### Lattice parameter a and density across crystals of space group Pm-3m that contain sulfur

We calculate the lattice parameter a and density of 9 crystals of space group Pm-3m that contain sulfur with SevenNet-l3i5, using SevenNet, and collect the results below. The mean atomic mass column reflects the formula of each crystal, not a computed value.

| crystal | a (Å) | mean atomic mass (u) | density (g/cm³) |
|---|---|---|---|
| Pb4TeS3 | 6.16 | 131.57 | 7.47 |
| Zn3PbS4 | 5.39 | 66.45 | 5.64 |
| ScZr3S4 | 5.24 | 55.86 | 5.15 |
| Sn3PbS4 | 5.88 | 86.45 | 5.64 |
| Pb4Te3S | 6.46 | 155.46 | 7.67 |
| SnPb3S4 | 5.97 | 108.57 | 6.79 |
| Mg3ZnS4 | 5.21 | 33.32 | 3.13 |
| Mg3ZnSeS3 | 5.28 | 39.18 | 3.54 |
| Te5S3 | 6.00 | 91.77 | 5.65 |

The lattice parameter a ranges from 5.21 Å for Mg3ZnS4 up to 6.46 Å for Pb4Te3S. The mean atomic mass and the lattice parameter a mostly increase together across the table. One exception is ScZr3S4 compared with Mg3ZnSeS3. Its mean atomic mass is higher (55.86 u against 39.18 u), while its lattice parameter a is smaller (5.24 Å against 5.28 Å). For the 3 crystals that contain tellurium, the lattice parameter a averages 6.21 Å. The rest average 5.50 Å.